The following values of the ionisation energy and band gap refer to 14 films that contain gallium and were obtained from LDA calculations performed with CP2K 2026.2. All structures used here were previously relaxed with PBE.

```
crystal              crystal structure    film  ionisation energy (eV)  band gap (eV)
Al3Ga3Bi2SbAs3(010)                 Cm   6.4 Å                   4.951            0.2
AlGa5As6(010)                       Cm   6.1 Å                   5.217            0.3
AlGaInN3(11-20)                   P3m1   4.9 Å                   5.394            0.6
GaInTeSe(100)                       C2   8.4 Å                   5.102            0.9
Al4GaSb2As3(11-20)                 R3m   8.4 Å                   5.136            0.9
Al3Ga2As5(11-20)                   R3m   8.1 Å                   5.264            1.1
Al2Ga3As5(100)                    Imm2   8.1 Å                   5.187            1.1
Al2Ga2AsP3(11-20)                  R3m   7.9 Å                   5.577            1.2
AlGaS3(001)                       C2/m  13.8 Å                   6.501            1.2
Al4GaAsP4(010)                      Cm   7.9 Å                   5.708            1.3
Al2Ga2SbAs3(11-20)                 R3m   4.1 Å                   5.399            1.6
Al2GaIn2As5(11-20)                 R3m   4.2 Å                   5.450            1.7
GaAlP2(11-20)                     P3m1   7.8 Å                   5.846            1.7
GaAlN2(100)                     Pmn2_1   6.3 Å                   6.149            2.2
```

Taken as a whole, the data suggest that a higher ionisation energy is usually accompanied by a larger band gap. One departure from this pattern concerns AlGaS3(001) and Al2GaIn2As5(11-20). The ionisation energy of AlGaS3(001) is higher (6.501 eV against 5.450 eV), while its band gap is smaller (1.2 eV against 1.7 eV). Although the ionisation energy of AlGaInN3(11-20) (5.394 eV) is close to that of Al2GaIn2As5(11-20) (5.450 eV), their band gap values, 0.6 eV and 1.7 eV, are distinctly different. Of all entries, the band gap is largest for GaAlN2(100) and smallest for Al3Ga3Bi2SbAs3(010), the values being 2.2 eV and 0.2 eV respectively.